Calculated density and mean nearest-neighbour distance for crystals of space group P3m1

We calculated the density and mean nearest-neighbour distance of 14 crystals of space group P3m1 with AM05, using VASP 6.6.1. The table collects the results.

```
crystal      density (g/cm³)  mean nearest-neighbour distance (Å)
Ti3Ta2Nb3C4            8.627                                 2.15
Zn3Se2S                4.973                                 2.38
Al4Ni3Cu2Ir            7.408                                 2.39
AlAgS2                 4.609                                 2.40
Al2GaB3Sb6             5.287                                 2.40
Si5Ge6Pb               4.718                                 2.43
Al6CoIr3               8.868                                 2.48
AlCuTe2                5.263                                 2.56
Cd6TeSeS4              5.157                                 2.57
In2AsP                 5.175                                 2.58
Cd3Se2S                5.338                                 2.59
CoPd3Te2Se2            8.919                                 2.61
Hg3Se2S                7.794                                 2.61
MgGeSe2                4.100                                 2.66
```

The density ranges from 4.100 g/cm³ for MgGeSe2 up to 8.919 g/cm³ for CoPd3Te2Se2. No clear link between the mean nearest-neighbour distance and the density shows up in these rows. Al4Ni3Cu2Ir and Al2GaB3Sb6 have nearly the same mean nearest-neighbour distance, 2.39 Å and 2.40 Å, but clearly different densities: 7.408 g/cm³ against 5.287 g/cm³. Zn3Se2S 4.973 g/cm³, Cd3Se2S 5.338 g/cm³, Hg3Se2S 7.794 g/cm³. Going down the group, the density rises at each step.